## Crystals of space group R-3m: calculated elastic constant C13, elastic constant C11, maximum zone-centre phonon frequency without LO shift and elastic constant C12

For 12 crystals of space group R-3m, the table gives the elastic constant C13, elastic constant C11, maximum zone-centre phonon frequency without LO shift and elastic constant C12 as we calculate them with MACE-MPA-0, using MACE.

```
crystal      C13 (GPa)  C11 (GPa)  max. phonon at Γ, no LO shift (cm⁻¹)  C12 (GPa)
Hf2Ta3N5        277.48        419                                 486.2     267.45
TiMoN2          206.76        445                                 453.9     195.30
Zr2HfNb2O10     227.14        377                                 543.3     169.80
Co2Ni3Si10      125.52        272                                 354.7     139.29
Fe4Ni            87.97        308                                 230.7     120.24
Sc4GaN5          86.57        404                                 630.7     113.52
Al3Cu4           72.39        161                                 288.6      88.83
Mg5Hg2O7         77.35        231                                 550.8      84.89
Zr5P3C2         111.28        298                                 538.1      84.80
HgPb3Se4         37.16         20                                 155.0      84.04
BaAu4Sb2         34.96         79                                 120.5      69.14
Lu4MgZnPd2       55.95        117                                 210.7      61.83
```

Lu4MgZnPd2 gives the lowest elastic constant C12 we find in this table, 61.83 GPa, while Hf2Ta3N5 gives the highest elastic constant C12, 267.45 GPa. In most cases, a higher elastic constant C13 goes with a higher elastic constant C12. The tendency does not hold for Zr5P3C2 and Sc4GaN5. Although Zr5P3C2 has the higher elastic constant C13 of the two, 111.28 GPa against 86.57 GPa, its elastic constant C12 of 84.80 GPa is lower than the 113.52 GPa of Sc4GaN5. The mean elastic constant C12 comes to 192.09 GPa for the 3 crystals that contain nitrogen and to 100.32 GPa for the others.